### Crystals of space group C2/m: formation energies

Below are formation energies of 12 crystals of space group C2/m, calculated with PBEsol using VASP 6.6.1. The mean atomic mass follows directly from each formula and is not a result of the calculations.

```
crystal     formation energy (eV/atom)  mean atomic mass (u)
HfTi2NbO8                      -3.1290                 41.26
AlGaO3                         -2.5140                 28.94
Li4MgCdO4                      -1.8165                 22.85
VZn2AsO7                       -1.7289                 33.51
ZrNb5N6                        -1.3390                 53.32
Sc5Al2P7                       -1.1351                 35.40
SnPb2O6                        -1.1006                 69.90
CaLaPd4As4                     -0.8500                 90.44
Cr2WB3                         -0.4928                 53.38
Al2CuRh                        -0.4537                 55.10
In2NiCu                        -0.1404                 87.97
NiIr7                           0.0214                175.53
```

On the whole, mean atomic mass follows formation energy: where the formation energy is higher, the mean atomic mass tends to be higher. Li4MgCdO4 and HfTi2NbO8 go against this: Li4MgCdO4 has the higher formation energy of the two (-1.8165 eV/atom against -3.1290 eV/atom), yet its mean atomic mass is lower, 22.85 u against 41.26 u.